We computed the Fermi velocity and density of states near the Fermi level of 7 crystals that contain selenium with LDA in FLEUR. The values are listed below. Before these calculations, the structures were relaxed with a different method, PBE+D3(BJ). The mean atomic mass is given for reference. It depends only on the formula and was not computed.

| crystal | mean atomic mass (u) | mean Fermi velocity (×10⁵ m/s) | DOS within 0.2 eV of the Fermi level (states/eV per atom) |
|---|---|---|---|
| TiTeSe (P3m1) | 85 | 3.8 | 0.432 |
| RuSe2 (CdI2 type) | 86 | 2.9 | 1.231 |
| AuSe (rock salt) | 138 | 10.9 | 0.471 |
| GaSe (NiAs type) | 74 | 8.3 | 0.288 |
| PdTeSe (P3m1) | 104 | 6.3 | 0.439 |
| InSe (zinc blende) | 97 | 4.8 | 0.593 |
| GaSe (P6_3/mmc) | 74 | 6.1 | 0.331 |

In most cases, a higher mean atomic mass goes together with a higher density of states near the Fermi level. A comparison of AuSe with RuSe2 runs against this tendency: AuSe has a higher mean atomic mass (138 u against 86 u), and yet its density of states near the Fermi level, 0.471 states/eV per atom, is lower than the 1.231 states/eV per atom of RuSe2. The density of states near the Fermi level ranges from 0.288 states/eV per atom for GaSe (NiAs type) to 1.231 states/eV per atom for RuSe2.